Mean nearest-neighbour distance and minimum direct gap for a set of crystals that contain titanium

The following values of mean nearest-neighbour distance and minimum direct gap were calculated for 16 crystals that contain titanium with PBEsol, using VASP 6.6.1. These calculations do not establish whether all of the crystals can be made. Some of them exist only on paper.

| crystal | structure | mean nearest-neighbour distance (Å) | minimum direct gap (eV) |
|---|---|---|---|
| Zr2TiO6 | C222 | 1.8733 | 4.255 |
| Ti3SnO8 | P3m1 | 1.8077 | 3.540 |
| ZrTiO4 | Pc | 1.9131 | 2.941 |
| MgTiN2 | I-42d | 1.9629 | 2.705 |
| TiSn3O8 | P2 | 1.9873 | 2.461 |
| Sr3Ti2O7 | I4/mmm | 2.1029 | 2.156 |
| TiGe3O8 | C2/m | 1.8959 | 1.903 |
| Ti2SnPb3O9 | P4/mmm | 2.1247 | 1.716 |
| Ti3SnO8 | Cmmm | 1.9587 | 1.670 |
| HfTiSe2S2 | C2 | 2.3206 | 1.659 |
| Cs2TiAg2Se4 | P4_2/mcm | 2.7349 | 1.587 |
| TiAg4Se2S2 | P-42_1m | 2.4343 | 1.532 |
| KHfTiBiO6 | F-43m | 2.1250 | 1.293 |
| TiPbSeO2 | P4mm | 2.1647 | 1.183 |
| Ce2TiO6 | P-3m1 | 2.1578 | 1.126 |
| Rb2Ti2Au2PN3 | Fmm2 | 2.1449 | 0.847 |

In most cases, a larger mean nearest-neighbour distance goes with a smaller minimum direct gap. The tendency does not hold for Cs2TiAg2Se4 and Rb2Ti2Au2PN3. The mean nearest-neighbour distance of Cs2TiAg2Se4 is larger, 2.7349 Å against 2.1449 Å, but its minimum direct gap, 1.587 eV, is larger than that of Rb2Ti2Au2PN3, 0.847 eV. Of the crystals listed, Cs2TiAg2Se4 has the largest mean nearest-neighbour distance (2.7349 Å) and Ti3SnO8 (P3m1) the smallest mean nearest-neighbour distance (1.8077 Å).